Listed here are 11 crystals that contain strontium with their density and density of states near the Fermi level. The values come from calculations with LAK, run in VASP 6.6.1.

| crystal | structure | density (g/cm³) | DOS within 0.2 eV of the Fermi level (states/eV per atom) |
|---|---|---|---|
| SrAl2Si2 | P-3m1 | 2.9 | 0.04 |
| Sr2FeSnO6 | Fm-3m | 5.9 | 0.14 |
| NaSrTa2O6 | Cmmm | 7.3 | 0.19 |
| Sr2Ti2O5 | P4/mmm | 4.8 | 0.26 |
| SrAg2Si2 | I4/mmm | 5.6 | 0.29 |
| SrPtGe3 | I4mm | 7.8 | 0.33 |
| Sr2MoO4 | I4/mmm | 5.5 | 0.33 |
| SrPd2As2 | I4/mmm | 7.2 | 0.39 |
| SrIr2PbO6 | P-6m2 | 9.2 | 0.46 |
| SrMg2Pb | P4/mmm | 4.5 | 0.49 |
| SrSnSe3 | cubic perovskite | 4.9 | 0.49 |

The density of states near the Fermi level gives little guide to the density here.